The table lists the effective electron mass and volume per atom of 7 crystals that contain gallium, calculated with r2SCAN+D3(BJ) in the unnamed code. The mean atomic mass is not a result of the calculations but follows from the formula.

```
crystal	structure	electron mass (mₑ)	mean atomic mass (u)	volume per atom (Å³)
GaB2N3	R32	0.72	22.2	10.8
AlGaIn2O6	R3	0.26	42.2	10.7
GaS	P6_3mc	0.51	50.9	21.5
GaAg2BS4	I-4	0.22	53.1	18.5
Sr6GaN5	P6_3/mcm	0.33	55.5	20.6
Ga2InP3	I-4m2	0.15	57.9	21.7
AlGa2In3Sb6	C2	0.03	103.5	31.5
```

The volume per atom ranges from 10.7 Å³ for AlGaIn2O6 to 31.5 Å³ for AlGa2In3Sb6. The table shows a tendency for the mean atomic mass to increase with the volume per atom. GaB2N3 breaks the pattern relative to AlGaIn2O6. Its volume per atom is larger (10.8 Å³ against 10.7 Å³), and still its mean atomic mass is lower (22.2 u against 42.2 u).